# Table of mean nearest-neighbour distance and electron affinity for films with (010) faces

For 11 films with (010) faces, the mean nearest-neighbour distance and electron affinity were calculated with PBEsol using VASP, and the results are given below.

```
crystal         crystal structure    film  mean nearest-neighbour distance (Å)  electron affinity (eV)
In3Sb2P(010)                 Imm2  20.1 Å                                2.642                    4.39
MgCd3S4(010)               P2_1/m   3.8 Å                                2.447                    4.25
AlInBSb3(010)                  Cm   8.3 Å                                2.422                    4.41
ZnCd2SeS2(010)               Imm2   6.1 Å                                2.392                    3.90
AlGa2As2P(010)               Imm2  11.9 Å                                2.383                    4.29
PdSeS(010)                 Pca2_1  11.4 Å                                2.277                    5.12
GaIn3N4(010)                   Cm   5.2 Å                                2.000                    4.82
InAlN2(010)                Pna2_1  10.0 Å                                1.918                    4.31
TiO2(010)                    Pbca  13.8 Å                                1.867                    5.48
GaBSO2(010)                  Ima2  18.0 Å                                1.659                    5.04
AlB3PN3(010)                   Cm   5.6 Å                                1.546                    3.73
```

Sorting the crystals by mean nearest-neighbour distance reveals no clear pattern in the electron affinity. At 5.48 eV, the electron affinity of TiO2(010) is the largest in the table. The smallest is that of AlB3PN3(010), at 3.73 eV. Of the crystals, 3 contain phosphorus. Their mean electron affinity is 4.14 eV, compared with 4.67 eV for the remainder.